Calculated values (PET-OMat-S, UPET) of the formation energy, shear modulus and elastic constant C44 are tabulated for 10 crystals that contain gallium.

```
crystal	formation energy (eV/atom)	shear modulus (GPa)	C44 (GPa)
Mn6GaBi (P-6m2)	0.22	23.10	39.80
BaZn2Ga2 (P4/nmm)	-0.34	25.04	30.36
Ga5SbAs2P2 (I-4m2)	-0.30	38.69	48.49
TiGa5Fe2 (I4/mmm)	-0.20	44.74	55.47
CrGaP (P-62m)	-0.06	44.83	39.89
LaAlGa (P-6m2)	-0.60	48.30	54.43
Ga7P5N2 (R3m)	-0.27	50.25	45.97
ZrHfGa6 (I4mm)	-0.42	51.32	46.78
AlGaInN3 (P6_3mc)	-0.56	86.21	73.77
YGaN2 (P4/mmm)	-0.70	106.36	104.19
```

Mn6GaBi has the highest formation energy (0.22 eV/atom) and YGaN2 the lowest formation energy (-0.70 eV/atom). A tendency is seen for the formation energy to be lower in crystals whose shear modulus is higher. Against the tendency, the formation energy of CrGaP is higher than that of BaZn2Ga2 (-0.06 eV/atom against -0.34 eV/atom), although CrGaP has the higher shear modulus (44.83 GPa against 25.04 GPa). Split by whether they contain nitrogen, the crystals give mean formation energies of -0.51 eV/atom (3 crystals) and -0.24 eV/atom (the rest).